For 11 crystals of space group P3m1 we calculated the band gaps with LDA (VWN) in FLEUR MaX-R8.1, and the table collects those values. The structures weren't relaxed again. They had been relaxed with rev-vdW-DF2 before. The mean atomic mass column is just worked out from the formula of each crystal.

```
crystal     band gap (eV)  mean atomic mass (u)
TiSeS                0.00                  53.0
Zr2SeS3              0.40                  59.6
ZrSeS                0.39                  67.4
ReSnS4               0.00                  72.2
WMoSe3S              0.76                  91.5
HfC                  0.00                  95.3
HfSeS                0.45                  96.5
TaMoTeSe3            0.00                 106.9
Mo2Te3Se             0.55                 108.9
W2TeSe3              0.81                 122.0
Ta3WTe6Se2           0.00                 137.5
```

Take TiSeS 0.00 eV, ZrSeS 0.39 eV, HfSeS 0.45 eV. Only one element changes, down the group, and the band gap climbs step by step. For mean atomic mass and band gap, there's no clear pattern across the table.